Calculations with LDA in SIESTA 5.4.2 give the band gap and effective electron mass of the 6 crystals that contain germanium shown in the table. Before the calculations, each structure was relaxed using r2SCAN.

```
crystal      structure  band gap (eV)  electron mass (mₑ)
Al4GeO8           C2/m           3.86                0.42
Si3Ge3N8           P-6           3.31                0.45
MgSiGeSnN4          Cm           0.89                0.53
Zr4NiPt3Ge4        R3m           0.88                1.26
Ti4NiPt3Ge4        R3m           0.82                2.17
Hf4NiPt3Ge4        R3m           0.80                1.10
```

In general, the larger the effective electron mass, the smaller the band gap, although the trend is not strict. Compare Zr4NiPt3Ge4 and Hf4NiPt3Ge4: the effective electron mass is 1.26 mₑ for Zr4NiPt3Ge4 and 1.10 mₑ for Hf4NiPt3Ge4, so Zr4NiPt3Ge4 has the larger effective electron mass. Its band gap, however, is larger: 0.88 eV against 0.80 eV. The series Ti4NiPt3Ge4 0.82 eV, Zr4NiPt3Ge4 0.88 eV, Hf4NiPt3Ge4 0.80 eV varies only one element down a group of the periodic table. The band gap does not move consistently in either direction. Split the table into the 3 crystals that contain nickel and the rest. The mean band gap is 0.83 eV for the first group and 2.69 eV for the second. Reading down the band gap column, the largest value is that of Al4GeO8, 3.86 eV, and the smallest value is that of Hf4NiPt3Ge4, 0.80 eV. It is known that LDA usually gives band gaps smaller than those measured.